For 15 crystals of three elements, the band gaps were calculated with PBE0@PBE using GPAW 26.7.0, and the results are collected in the table below. Structural relaxation was carried out separately, with PBEsol, before the present calculations were run. The mean atomic mass is not a calculated result but follows directly from the chemical formula.

| crystal | mean atomic mass (u) | band gap (eV) |
|---|---|---|
| CaZnO2 (P-4m2) | 34.36 | 3.63 |
| NaLaSe2 (R-3m) | 79.96 | 3.59 |
| WSnO5 (Pmc2_1) | 54.65 | 2.96 |
| CsClO3 (Pnma) | 43.27 | 8.03 |
| Sr3CaF8 (Pm-3m) | 37.91 | 9.87 |
| ZrSi2N4 (Pm) | 29.06 | 4.18 |
| LuAlO3 (I4/mcm) | 49.99 | 6.60 |
| Si3GeO8 (Immm) | 23.74 | 6.67 |
| ZrHfO4 (P2_1) | 55.62 | 6.42 |
| MoPbO4 (I4_1/a) | 61.19 | 4.50 |
| LaLuO3 (P2_1/m) | 72.38 | 6.70 |
| Zn3BeSe4 (P-43m) | 65.13 | 3.70 |
| Ga2AsP (R3m) | 61.34 | 2.48 |
| MgAs2O6 (P4_2/mnm) | 30.02 | 3.19 |
| NaRhO2 (R-3m) | 39.47 | 3.81 |

No clear relationship between the band gap and the mean atomic mass emerges from this table.